Indium-doped crystals compared by substitution energy, distance to the site's neighbours, maximum gap near the Fermi level and change in volume per atom

Using the unnamed code at the PBEsol level, the substitution energy, distance to the site's neighbours, maximum gap near the Fermi level and change in volume per atom were obtained for 12 indium-doped crystals. They are listed below.

| crystal | crystal structure | defect | substitution energy (eV) | mean distance to neighbours (Å) | max. gap near the Fermi level (eV) | change in volume (%) |
|---|---|---|---|---|---|---|
| BiVO4 | I4_1/a | In-doped, cell of 24 atoms | 0.0 | 2.331 | 1.899 | −3.490 |
| CdS | R3m | In-doped, −0.75% biaxial strain in the (111) plane, cell of 32 atoms | 0.8 | 2.510 | 0.893 | 0.768 |
| Zn3Cd2Se4S | R3m | In-doped, cell of 40 atoms | 1.0 | 2.589 | 0.523 | 0.982 |
| ZnGa2SiAs4 | I-42m | In-doped, cell of 40 atoms | 0.4 | 2.593 | 0.734 | 1.135 |
| Cd2AsP3 | C2 | In-doped, cell of 24 atoms | 0.4 | 2.680 | 0.330 | 1.176 |
| Zn2Cd2SeS3 | R3m | In-doped, cell of 32 atoms | 1.0 | 2.537 | 0.830 | 1.191 |
| Al2Ga5Sb7 | Imm2 | In-doped, cell of 28 atoms | 0.1 | 2.791 | 0.303 | 1.373 |
| MgGa2SiN4 | I-42m | In-doped, cell of 40 atoms | 1.4 | 2.116 | 2.555 | 1.634 |
| SiGeSn2O8 | P2 | In-doped, cell of 48 atoms | 3.1 | 2.093 | 1.894 | 2.414 |
| Sr2Ti3O8 | C2/m | In-doped, cell of 26 atoms | 7.2 | 2.172 | 2.836 | 3.371 |
| MgZnSi2O6 | R3 | In-doped, cell of 40 atoms | 6.8 | 2.091 | 3.897 | 3.947 |
| SiGe3O8 | C2 | In-doped, cell of 24 atoms | 3.5 | 2.034 | 3.430 | 5.407 |

On the whole, the change in volume per atom is larger where the substitution energy is higher. The tendency does not hold for In-doped Zn3Cd2Se4S and In-doped Al2Ga5Sb7. Although In-doped Zn3Cd2Se4S has the higher substitution energy of the two (1.0 eV, 0.1 eV), its change in volume per atom of 0.982 % is smaller than the 1.373 % of In-doped Al2Ga5Sb7.

Defect energies here are for neutral defects, with atoms exchanged with the pure elements.